## Data on crystals that contain lutetium: formation energy and band gap

For 8 crystals that contain lutetium, the formation energy and band gap given here were obtained from optB88-vdW calculations carried out with VASP. The mean atomic mass is fixed by the formula of each crystal and is therefore not a calculated quantity.

| crystal | structure | mean atomic mass (u) | formation energy (eV/atom) | band gap (eV) |
|---|---|---|---|---|
| Ba2LuSbO6 | Fm-3m | 66.74 | -3.0120 | 3.35 |
| LaLuF6 | P2/m | 53.48 | -4.2907 | 6.41 |
| LuYZrTa | Pmm2 | 134.01 | 0.2028 | 0.00 |
| LuRu2Si2 | I4/mmm | 86.66 | -0.8001 | 0.00 |
| LuTa2InO8 | P2 | 64.97 | -3.0901 | 3.51 |
| Lu3TlC | Pm-3m | 148.26 | -0.5624 | 0.00 |
| LuYF6 | P2/m | 47.23 | -4.3417 | 7.41 |
| LuTe | WC type | 151.28 | -1.1161 | 0.00 |

In general, a higher formation energy goes along with a smaller band gap in this set. The formation energy ranges from -4.3417 eV/atom for LuYF6 up to 0.2028 eV/atom for LuYZrTa.